# Calculated band gaps of crystals that contain aluminium

Here we compare 8 crystals that contain aluminium by their band gaps. The values are not measured but calculated, with PBE+D3 in CP2K 2026.2. All structures had first been relaxed with PBE, and the calculations were then done on them. The column for mean atomic mass is included for comparison. It is fixed by the formula rather than obtained from the calculations.

| crystal | structure | band gap (eV) | mean atomic mass (u) |
|---|---|---|---|
| Al2GaInO6 | Cm | 2.15 | 33.45 |
| Al6GaAs6N | Imm2 | 0.95 | 49.65 |
| Al3Ga2As2P3 | R3m | 1.19 | 46.32 |
| Al2GaP3 | Cm | 1.71 | 36.10 |
| AlAg | P2/m | 0.00 | 67.43 |
| ZnAlInO4 | R3m | 1.73 | 38.74 |
| Al3Ga4P7 | R3m | 1.62 | 41.19 |
| SrAl2Si2 | P-3m1 | 0.00 | 39.55 |

Averaged over the 5 crystals that contain gallium, the band gap is 1.52 eV. Over the remaining crystals it is 0.58 eV. There is a tendency for mean atomic mass and band gap to run in opposite directions: a higher mean atomic mass generally comes with a smaller band gap. An exception is Al3Ga2As2P3: its mean atomic mass is higher than that of SrAl2Si2 (46.32 u against 39.55 u), yet its band gap is larger (1.19 eV against 0.00 eV).